**Results for point defects in crystals that contain silicon: distance to the site's neighbours, density of states near the Fermi level and change in volume per atom**

Here we turn to 13 point defects in crystals that contain silicon. Their distance to the site's neighbours, density of states near the Fermi level and change in volume per atom, as listed in the table, come from calculations with PBE performed in VASP.

| crystal | crystal structure | defect | mean distance to neighbours (Å) | DOS within 0.4 eV of the Fermi level (states/eV per atom) | change in volume (%) |
|---|---|---|---|---|---|
| Si3Ge2Sn2C3 | P3m1 | P-doped, cell of 30 atoms | 1.863 | 0.19 | -2.80 |
| TaSiC2 | P6_3mc | V-doped, cell of 32 atoms | 1.993 | 0.36 | -1.41 |
| Si3C | P3m1 | B-doped, cell of 36 atoms | 2.065 | 0.15 | 0.89 |
| SiC | Imm2 | As-doped, cell of 30 atoms | 2.332 | 0.12 | 5.17 |
| CoNi2Si6 | P-3m1 | 25% Cu | 2.412 | 0.25 | 2.24 |
| SiSn | R3m | 6.25% P | 2.653 | 0.19 | 0.12 |
| Ti3NiSi4 | Pmc2_1 | 8.33% Ta | 2.664 | 0.55 | 0.17 |
| TiCoNiSi3 | R3m | Sc-doped, −1% biaxial strain in the (0001) plane, cell of 24 atoms | 2.665 | 0.45 | 0.98 |
| Ni3PtSi4 | R3 | 6.25% Al | 2.688 | 0.39 | 0.05 |
| PdIrSi2 | Pmm2 | 8.33% Ga | 2.746 | 0.32 | 0.50 |
| TiSi2 | Fddd | 12.5% Hf | 2.750 | 0.36 | 1.93 |
| TiTa2WSi4 | Pmm2 | Mo-doped, cell of 32 atoms | 2.781 | 0.49 | -0.38 |
| BaIn4Si3 | P4/mmm | 8.33% Ge | 2.981 | 0.49 | 0.52 |

Within this set, BaIn4Si3 with 8.33% Ge shows the largest distance to the site's neighbours and P-doped Si3Ge2Sn2C3 the smallest. Where the distance to the site's neighbours is larger, the density of states near the Fermi level is usually higher too. A comparison of SiSn with 6.25% P with V-doped TaSiC2 runs the other way. With 2.653 Å against 1.993 Å, the distance to the site's neighbours of SiSn with 6.25% P is larger, while its density of states near the Fermi level, 0.19 states/eV per atom against 0.36 states/eV per atom, is lower. Splitting the table, one finds a mean distance to the site's neighbours of 2.063 Å among the 4 crystals that contain carbon and of 2.704 Å among the others.